Computed formation energy, elastic constant C33 and mean nearest-neighbour distance for crystals of four elements

The formation energy, elastic constant C33 and mean nearest-neighbour distance shown here for 11 crystals of four elements were not measured but calculated, with r2SCAN+D3(BJ)-ATM as implemented in the unnamed plane-wave code.

| crystal | formation energy (eV/atom) | C33 (GPa) | mean nearest-neighbour distance (Å) |
|---|---|---|---|
| Ga3InTe2Se2 (P3m1) | -0.494 | 27 | 2.5597 |
| In4TeSeS2 (P3m1) | -0.624 | 29 | 2.6383 |
| WMoSe2S2 (P-6m2) | -0.862 | 43 | 2.4662 |
| LaSc2BiO6 (R3) | -3.216 | 160 | 2.1266 |
| LaLuSc2O6 (R3) | -3.845 | 191 | 2.1059 |
| InBPN (P3m1) | -0.263 | 388 | 1.8162 |
| AlBPN (P3m1) | -0.894 | 412 | 1.7678 |
| LaTaGe2O8 (I-4m2) | -2.507 | 431 | 1.8357 |
| La2YAl3O9 (P-3m1) | -3.627 | 443 | 2.0219 |
| GaBPN (P3m1) | -0.527 | 463 | 1.7745 |
| LaTaSi2O8 (I-4m2) | -3.108 | 473 | 1.7365 |

Among these crystals, Ga3InTe2Se2 had the lowest elastic constant C33 (27 GPa) and LaTaSi2O8 the highest (473 GPa). A tendency was apparent for the mean nearest-neighbour distance to be smaller in crystals whose elastic constant C33 was higher. An exception to this tendency was La2YAl3O9: its elastic constant C33 was higher than that of InBPN (443 GPa against 388 GPa), yet its mean nearest-neighbour distance was larger (2.0219 Å against 1.8162 Å).